Listed below are 10 crystals with the Heusler structure with their Fermi velocity and net spin moment per atom, all calculated with r2SCAN in VASP 6.6.1. All crystal structures had been relaxed with PBEsol before these calculations.

| crystal | mean Fermi velocity (×10⁵ m/s) | net moment per atom (μB) |
|---|---|---|
| GaCoCu2 | 3.012 | 0.35 |
| FeRu2Si | 4.201 | 1.02 |
| FeRu2Pb | 4.505 | 1.10 |
| MnRh2Ge | 5.674 | 1.25 |
| MnRh2Sn | 6.180 | 1.26 |
| FeCoPd2 | 2.102 | 1.45 |
| FeCo2Si | 7.958 | 1.49 |
| MnCo2Sb | 8.383 | 1.50 |
| GaFe2Co | 4.448 | 1.74 |
| Dy2NiIr | 1.014 | 2.44 |

Sorted by net spin moment per atom, the crystals fall in no recognizable order of Fermi velocity. Values of Fermi velocity range from 1.014 ×10⁵ m/s for Dy2NiIr up to 8.383 ×10⁵ m/s for MnCo2Sb.